Calculated formation energy, mean nearest-neighbour distance and density of crystals that contain silicon

This table gives the formation energy, mean nearest-neighbour distance and density of 17 crystals that contain silicon. The values come from PBEsol calculations run in GPAW 26.7.0. The mean atomic mass was taken from the formula, not from the calculations.

```
crystal        structure  formation energy (eV/atom)  mean atomic mass (u)  mean nearest-neighbour distance (Å)  density (g/cm³)
Pd8SiPb3           P-6m2                      -0.286                 125.1                                2.615           12.386
ZrHfCo2Ni2Si4       C2/m                      -0.836                  61.7                                2.358            7.732
Si3Pb3N8              R3                       0.149                  58.4                                1.839            7.580
Si2GeSnPbC3           Cm                       0.622                  61.3                                2.061            6.472
Ti3CoNi2Si2Ge         Pm                      -0.812                  49.9                                2.402            6.381
SiGe3C2         P6_3/mmc                       0.825                  45.0                                2.228            5.885
TiNbSi3Ge             C2                      -0.601                  49.6                                2.560            5.677
SnSiO4             P-4m2                      -1.806                  35.1                                1.843            5.568
HfSi3Ge3C           Pmm2                       0.117                  61.6                                2.183            5.257
SiGeO4            I4_1md                      -2.220                  27.5                                1.796            5.230
CoNi3Si8           Pm-3m                      -0.508                  38.3                                2.313            4.937
SiGe5               P3m1                       0.011                  65.2                                2.431            4.826
Si2Ge3Sn          C222_1                       0.046                  65.5                                2.444            4.626
CsRbSiI5Br          Imm2                      -1.091                 106.8                                2.894            4.592
CsSi                Cmcm                       0.048                  80.5                                3.010            3.674
SiC                   C2                       0.417                  20.0                                1.788            3.126
Si9Ge                 Cm                       0.008                  32.5                                2.358            2.651
```

The mean nearest-neighbour distance ranges from 1.788 Å for SiC to 3.010 Å for CsSi. Crystals with a higher mean atomic mass mostly have a larger mean nearest-neighbour distance as well. This is a tendency, and exceptions occur. Si3Pb3N8 and Si9Ge go against this tendency. Si3Pb3N8 has the higher mean atomic mass of the two (58.4 u against 32.5 u). Yet its mean nearest-neighbour distance is smaller (1.839 Å against 2.358 Å).